# Calculated longitudinal speed of sound, Poisson's ratio and density for crystals of the Cu3Au type

Calculated here with r2SCAN in VASP: longitudinal speed of sound, Poisson's ratio and density of 11 crystals of the Cu3Au type, one row per crystal.

```
crystal,longitudinal speed of sound (km/s),Poisson's ratio,density (g/cm³)
LaPd3,4.245,0.3205,10.2
YPd3,4.708,0.3131,9.8
Al3Cu,6.317,0.3115,4.1
ZrPd3,5.306,0.3065,10.6
TiPt3,4.903,0.3016,17.4
TiPd3,5.602,0.2987,10.3
Ni3Sn,5.564,0.2976,9.7
ScNi3,5.999,0.2902,7.4
FeNi3,6.280,0.2883,8.9
TiNi3,6.577,0.2852,8.1
ZrAl3,7.088,0.2265,4.2
```

As a rule, though with exceptions, the longitudinal speed of sound is lower in crystals whose Poisson's ratio is higher. An exception is Al3Cu against Ni3Sn. Its Poisson's ratio is higher (0.3115 against 0.2976), yet its longitudinal speed of sound is higher (6.317 km/s against 5.564 km/s). Those that contain palladium, 4 in number, average a longitudinal speed of sound of 4.965 km/s. For the other crystals the mean is 6.104 km/s.